### Calculated formation energy, elastic constant C33 and shear modulus of crystals that contain mercury

The following 16 crystals that contain mercury were calculated with PET-OMat-S, using UPET 0.3.1. For each crystal the table shows the formation energy, elastic constant C33 and shear modulus.

```
crystal     structure  formation energy (eV/atom)  C33 (GPa)  shear modulus (GPa)
Cs2HgPbBr6     P4/mmm                       −1.28      39.32                 8.11
Hg5TeSe4        I-4m2                       −0.18      48.30                14.43
Na4HgSb2         R-3m                       −0.37      48.81                 7.78
Ag2HgSiTe4      I-42m                       −0.12      48.98                13.67
MgHg4Se5        I-4m2                       −0.40      50.22                14.94
MnHgTe2           R3m                       −0.13      56.14                12.47
Na4HgAs2         R-3m                       −0.41      57.66                11.51
GdHgPb       P6_3/mmc                       −0.34      63.31                 9.58
AlAgHg2S4       I-42m                       −0.44      67.40                18.36
Hg5Te2S3          R3m                       −0.10      71.68                13.75
Zn2HgSe2S       I-4m2                       −0.54      75.22                23.80
Zn3Hg5Se7S        R3m                       −0.35      85.23                18.16
Zn3HgTe3S        P3m1                       −0.40      85.57                17.41
InHgPSe           R3m                       −0.22      97.74                21.87
Zn2HgSeS2        P3m1                       −0.53     108.47                24.27
MgTaHg6         P-6m2                        0.25     113.85                15.48
```

Of all the crystals listed, MgTaHg6 has the highest elastic constant C33, at 113.85 GPa. The lowest value belongs to Cs2HgPbBr6, at 39.32 GPa. Crystals with a higher elastic constant C33 mostly have a higher shear modulus as well, though this is a tendency and not a strict rule. Compare GdHgPb with Hg5TeSe4. Although GdHgPb has the higher elastic constant C33 (63.31 GPa versus 48.30 GPa), its shear modulus of 9.58 GPa is lower than the 14.43 GPa of Hg5TeSe4. MgTaHg6 is a further exception. Its elastic constant C33 is higher than that of Zn2HgSe2S (113.85 GPa against 75.22 GPa), yet its shear modulus is lower than that of Zn2HgSe2S (15.48 GPa against 23.80 GPa). Compare Hg5TeSe4 and Na4HgSb2. Their elastic constants C33 are almost equal, 48.30 GPa and 48.81 GPa, while the shear modulus is 14.43 GPa for Hg5TeSe4 and 7.78 GPa for Na4HgSb2.